### Crystals with the rock-salt structure and their calculated formation energy and longitudinal speed of sound

The table below lists the formation energy and longitudinal speed of sound of 7 crystals with the rock-salt structure, all calculated with r2SCAN+D3(BJ) in VASP 6.6.1.

```
crystal	formation energy (eV/atom)	longitudinal speed of sound (km/s)
SrTe	-2.06	3.74
CuTe	0.01	3.91
CdSe	-0.66	4.17
SrSe	-2.41	4.40
SrS	-2.55	5.31
SrO	-3.08	5.96
MgO	-3.11	10.01
```

There is a general tendency for the longitudinal speed of sound to be lower in crystals whose formation energy is higher. The tendency does not hold for every pair. CuTe has the higher formation energy (0.01 eV/atom against -2.06 eV/atom for SrTe), yet its longitudinal speed of sound of 3.91 km/s is higher than that of SrTe, at 3.74 km/s.

SrO and MgO have nearly the same formation energy, -3.08 eV/atom and -3.11 eV/atom, but clearly different values of the longitudinal speed of sound, 5.96 km/s and 10.01 km/s. The formation energy increases step by step along the series SrO -3.08 eV/atom, SrS -2.55 eV/atom, SrSe -2.41 eV/atom, SrTe -2.06 eV/atom. The 4 crystals that contain strontium have a mean formation energy of -2.52 eV/atom, while the remaining ones average -1.25 eV/atom.